Crystals that contain oxygen: degree of spin polarisation near the Fermi level, net spin moment per atom and density of states near the Fermi level

This table contains calculated values of degree of spin polarisation near the Fermi level, net spin moment per atom and density of states near the Fermi level for 7 crystals that contain oxygen. All calculations were done in VASP using PBEsol. All structures used here had previously been relaxed with PBE.

\begin{tabular}{lrrrr}
\hline
crystal & structure & degree of spin polarisation (\%) & net moment per atom (μB) & DOS within 0.2 eV of the Fermi level (states/eV per atom) \\
\hline
BaFe2PbO6 & P4/mmm & 13.8 & 0.730 & 0.23 \\
La2TiFeO6 & P4/mmm & 38.9 & 0.302 & 0.32 \\
LaCrPO & P4/nmm & 25.1 & 0.558 & 0.33 \\
LaCrSO2 & P4/mmm & 89.8 & 0.593 & 0.38 \\
CrBiPO & P4/nmm & 17.1 & 0.547 & 0.38 \\
SrVZnO4 & I4mm & 72.6 & 0.099 & 0.50 \\
TiTaO4 & I-4m2 & 87.7 & 0.129 & 0.69 \\
\hline
\end{tabular}

- The net spin moment per atom ranges from 0.099 μB for SrVZnO4 to 0.730 μB for BaFe2PbO6.
- A higher density of states near the Fermi level usually goes together with a smaller net spin moment per atom in this table.
- The trend is broken by LaCrSO2 and La2TiFeO6. With 0.38 states/eV per atom, LaCrSO2 has a higher density of states near the Fermi level than La2TiFeO6 with 0.32 states/eV per atom, but the net spin moment per atom of LaCrSO2 (0.593 μB) is larger than that of La2TiFeO6 (0.302 μB).
- Averaged over the 3 crystals that contain chromium, the net spin moment per atom is 0.566 μB, compared with 0.315 μB for the remaining crystals.